The table below lists density, volume per atom and band gap for 8 crystals with the fluorite structure, calculated with PBEsol in the unnamed plane-wave code. Mean atomic mass is taken from the formula and is not an output of the calculations.

| crystal | density (g/cm³) | volume per atom (Å³) | band gap (eV) | mean atomic mass (u) |
|---|---|---|---|---|
| SrF2 | 4.37 | 15.9 | 6.90 | 41.87 |
| ZrO2 | 6.30 | 10.8 | 3.33 | 41.07 |
| CeO2 | 7.27 | 13.1 | 1.98 | 57.37 |
| CoSi2 | 5.10 | 12.5 | 0.00 | 38.37 |
| CuSn2 | 7.66 | 21.7 | 0.00 | 100.32 |
| NiSi2 | 4.88 | 13.0 | 0.00 | 38.29 |
| PdSn2 | 8.54 | 22.3 | 0.00 | 114.61 |
| CoGe2 | 7.77 | 14.5 | 0.00 | 68.06 |

The table shows a tendency for mean atomic mass to be higher where volume per atom is larger. The tendency does not hold for NiSi2 and ZrO2. With volume per atom values of 13.0 Å³ and 10.8 Å³, the mean atomic mass of NiSi2 is lower: 38.29 u against 41.07 u. Of all entries, PdSn2 shows the largest volume per atom and ZrO2 the smallest: 22.3 Å³ against 10.8 Å³.